Each of the 14 crystals that contain zinc in the table was calculated with r2SCAN in VASP 6.6.1, and the table gives the resulting band gap and formation energy.

| crystal | structure | band gap (eV) | formation energy (eV/atom) |
|---|---|---|---|
| Zn4CI4 | I4/mmm | 0.0 | 0.3201 |
| NaZn4Sb2 | R-3m | 0.0 | 0.0122 |
| La2Zn6Si3Pb | P-6m2 | 0.0 | -0.1109 |
| ZrNbZn2 | Amm2 | 0.0 | -0.1144 |
| ZnHg5Te6 | I222 | 0.0 | -0.1670 |
| Li3ZnAg4 | Im-3m | 0.0 | -0.1741 |
| ZnAu2SnTe4 | I-42m | 0.0 | -0.1987 |
| Y3ZnAg2 | P-3m1 | 0.0 | -0.3693 |
| ZnCdTe2 | Pmn2_1 | 1.4 | -0.5479 |
| MgZnSe2 | R-3m | 0.9 | -0.9740 |
| Zn2AsHO5 | P-1 | 3.1 | -1.5068 |
| Zn3CdO4 | Cm | 0.8 | -1.5074 |
| CsZnCl3 | cubic perovskite | 2.0 | -1.7108 |
| La2TiZnO6 | R-3 | 3.5 | -3.3182 |

There is a general tendency for a higher formation energy to go with a smaller band gap. The comparison of ZnCdTe2 with Zn3CdO4 runs against the tendency: the formation energy of ZnCdTe2 is higher (-0.5479 eV/atom against -1.5074 eV/atom), whereas its band gap is larger (1.4 eV against 0.8 eV). The mean formation energy is -2.1108 eV/atom for the 3 crystals that contain oxygen and -0.3668 eV/atom for all other entries.